Values of volume per atom and formation energy for a set of crystals of space group R-3m

This table lists the volume per atom and formation energy of 10 crystals of space group R-3m. All values were calculated with SevenNet-l3i5 in SevenNet 0.13.0.

```
crystal    volume per atom (Å³)  formation energy (eV/atom)
RbBiO2                     19.3                       -1.25
In2SbP                     25.0                       -0.03
YScGaInN4                  12.3                       -0.80
Y4MgScRh2                  23.4                       -0.31
Cu3AuO2                    14.0                       -0.32
InAuO2                     15.4                       -0.99
CoNiW2Si2                  14.6                        0.05
Cd6Sb3As                   31.2                        0.03
Cu3Rh3Sn2                  15.2                       -0.16
TiNbGe2                    17.7                       -0.34
```

Now compare volume per atom and formation energy. In this table there is no clear relation between them.